# Crystals that contain aluminium: bulk modulus, formation energy and minimum optical phonon frequency

Listed: bulk modulus, formation energy and minimum optical phonon frequency of 9 crystals that contain aluminium, computed with PBEsol in the unnamed plane-wave code.

```
crystal      structure  bulk modulus (GPa)  formation energy (eV/atom)  min. optical phonon at Γ (cm⁻¹)
Al5Ru           I4/mcm               110.4                      -0.314                              134
TaAlCu2         P4/mmm               168.6                      -0.117                              134
Al5Ru             Pmmm               123.6                      -0.238                              131
NbAl5Ni4        P4/mmm               169.3                      -0.609                               91
SrAl2Ag         P4/mmm                54.9                      -0.106                               85
TiAl2Cu           P3m1               106.1                      -0.059                               76
HfTa3Al2C2        P3m1               190.6                      -0.629                               62
Al2Ga3Sb4As       Imm2                55.3                      -0.143                               44
Al2InBi2As          Cm                47.2                      -0.026                               28
```

Where the formation energy is higher, the bulk modulus is usually lower. The trend is not followed by TaAlCu2 and Al5Ru (I4/mcm). The formation energy of TaAlCu2 is higher (-0.117 eV/atom, against -0.314 eV/atom for Al5Ru (I4/mcm)), while the bulk modulus of TaAlCu2, at 168.6 GPa, is higher than the 110.4 GPa of Al5Ru (I4/mcm). At -0.026 eV/atom, the formation energy of Al2InBi2As is the highest in the table. The lowest is that of HfTa3Al2C2, at -0.629 eV/atom.